Here we list formation energy, mean nearest-neighbour distance and band gap for 7 crystals of space group P4/mmm. The calculations used PBE+D3(BJ) and were run in CP2K. The column for mean atomic mass is taken from the formula. No calculation was needed for it. Band gaps from PBE+D3(BJ) are usually smaller than measured ones.

\begin{tabular}{lrrrr}
\hline
crystal & mean atomic mass (u) & formation energy (eV/atom) & mean nearest-neighbour distance (Å) & band gap (eV) \\
\hline
RbPbIBr2 & 115.88 & -1.3565 & 3.23 & 1.21 \\
CsK2Na & 58.52 & 0.0285 & 4.31 & 0.00 \\
RbSnIBr2 & 98.18 & -1.3080 & 3.17 & 0.15 \\
BaSrGe2O6 & 46.62 & -2.1841 & 2.11 & 0.00 \\
RbGeIBr2 & 88.96 & -1.2318 & 3.01 & 0.23 \\
KLiBr2 & 51.46 & -1.7068 & 3.21 & 3.10 \\
Ca2TeSe & 71.68 & -1.9130 & 2.97 & 1.60 \\
\hline
\end{tabular}

The table shows a trend. Where the formation energy is higher, the mean nearest-neighbour distance is mostly larger. Compare RbGeIBr2 and RbPbIBr2. RbGeIBr2 has the higher formation energy, −1.2318 eV/atom against −1.3565 eV/atom. But its mean nearest-neighbour distance is smaller, 3.01 Å against 3.23 Å. The formation energy decreases step by step down the group: RbGeIBr2 −1.2318 eV/atom, RbSnIBr2 −1.3080 eV/atom, RbPbIBr2 −1.3565 eV/atom. CsK2Na has the highest formation energy in the table, 0.0285 eV/atom. BaSrGe2O6 has the lowest formation energy, −2.1841 eV/atom.